## Summary of c-axis lattice thermal conductivity at 300 K and mean nearest-neighbour distance in crystals that contain arsenic

This table covers 9 crystals that contain arsenic. Their c-axis lattice thermal conductivity at 300 K and mean nearest-neighbour distance were calculated in UPET 0.3.1 at the PET-OMAD-S level.

| crystal | c-axis lattice thermal conductivity at 300 K (W/(m K)) | mean nearest-neighbour distance (Å) |
|---|---|---|
| CaAs2O6 (P-31m) | 6 | 1.9217 |
| GaB2As3 (P3m1) | 28 | 2.1267 |
| Al3In2As2P3 (R3m) | 8 | 2.4117 |
| GaAs (wurtzite) | 26 | 2.4498 |
| AlGa2In2As5 (R3m) | 9 | 2.5011 |
| Ga4Sb3As (P3m1) | 13 | 2.5712 |
| In2AsP (I-42d) | 32 | 2.5713 |
| In2CuAsTe2 (I-4m2) | 6 | 2.6027 |
| Ga2In4Sb3As3 (P3m1) | 6 | 2.6341 |

Comparing mean nearest-neighbour distance with c-axis lattice thermal conductivity at 300 K across the table reveals no clear pattern. For Ga4Sb3As and In2AsP, the mean nearest-neighbour distance barely differs (2.5712 Å, 2.5713 Å), while the c-axis lattice thermal conductivity at 300 K does (13 W/(m K), 32 W/(m K)).